The density and formation energy of crystals that contain lanthanum

What follows is a set of 16 crystals that contain lanthanum, with the density and formation energy of each worked out by calculation with optB88-vdW in VASP.

| crystal | structure | density (g/cm³) | formation energy (eV/atom) |
|---|---|---|---|
| LaMg3 | Fm-3m | 3.374 | -0.13 |
| LaY4Mg5 | P4/mmm | 3.712 | -0.10 |
| LaLuF6 | P2/m | 5.695 | -4.29 |
| LaRhSi3 | I4mm | 5.901 | -0.78 |
| LaN | P6_3/mmc | 5.913 | -1.50 |
| Ba2LaSbO6 | Fm-3m | 6.372 | -2.93 |
| LaCo2B2 | I4/mmm | 6.979 | -0.52 |
| LaRu2Si2 | I4/mmm | 7.327 | -0.84 |
| LaMo2B2 | I4/mmm | 7.410 | -0.13 |
| LaRhSn3 | I4mm | 7.791 | -0.65 |
| LaNi5 | P6/mmm | 8.378 | -0.32 |
| LaNi4Pt | Cmmm | 10.379 | -0.50 |
| LaAu2B2 | I4/mmm | 11.293 | -0.13 |
| LaNi2Pt3 | Cmmm | 13.483 | -0.66 |
| LaNiPt4 | Cmmm | 14.918 | -0.74 |
| LaPt5 | P6/mmm | 16.142 | -0.79 |

The formation energy and the density show no clear relation to each other here. LaY4Mg5 has the highest formation energy in the table, -0.10 eV/atom, and LaLuF6 the lowest formation energy, -4.29 eV/atom. LaRhSi3 (-0.78 eV/atom) and LaPt5 (-0.79 eV/atom) are a near match in formation energy. In density, however, they stand well apart, at 5.901 g/cm³ and 16.142 g/cm³.